For 14 crystals that contain zinc, we calculated the minimum direct gaps with RPBE, using GPAW, and collect the results here. All crystal structures used here come from an earlier relaxation with PBEsol. The mean atomic mass is not a calculated result but follows from the formula.

```
crystal,mean atomic mass (u),minimum direct gap (eV)
MgZnO2 (Pmm2),30.4,2.37
MgZn4O5 (I-4),36.6,1.29
Sc2ZnSnO6 (P-6m2),37.0,0.62
ZnCdSi2S6 (R3),42.6,1.68
ZnCl2 (Pna2_1),45.4,4.33
Zn2Cd2SeS3 (Cm),66.3,1.50
ZnBeTeSe (R3m),70.2,1.66
ZnSe (P6_3mc),72.2,1.53
Lu2ZnS4 (spinel),77.7,0.70
ZnCd3Se2S2 (P3m1),78.1,0.88
MgZnTe2 (P-4m2),86.2,1.77
Zn3Te2Se (P3m1),88.4,0.85
ZnTe (wurtzite),96.5,1.50
ZnPb3Se2S2 (P3m1),113.6,1.58
```

In this set, the minimum direct gap is largest for ZnCl2 (4.33 eV) and smallest for Sc2ZnSnO6 (0.62 eV). Comparing minimum direct gap with mean atomic mass across the table reveals no clear pattern.